## Table of volumes per atom for crystals of space group I4/mmm

This table holds calculated volumes per atom for 8 crystals of space group I4/mmm, obtained with BLYP+D4 in VASP. The mean atomic mass followed directly from the chemical formula.

| crystal | volume per atom (Å³) | mean atomic mass (u) |
|---|---|---|
| CsAuBr3 | 35.82 | 114 |
| Ge | 22.50 | 73 |
| Sb | 27.99 | 122 |
| I | 38.58 | 127 |
| Sn | 28.04 | 119 |
| In | 27.74 | 115 |
| WSi2 | 13.52 | 80 |
| BaO2 | 17.44 | 56 |

A larger volume per atom tended to go with a higher mean atomic mass. One exception was CsAuBr3: its volume per atom was larger than that of Sb (35.82 Å³ against 27.99 Å³), yet its mean atomic mass was lower (114 u against 122 u). Of all entries, the volume per atom was largest for I (38.58 Å³) and smallest for WSi2 (13.52 Å³).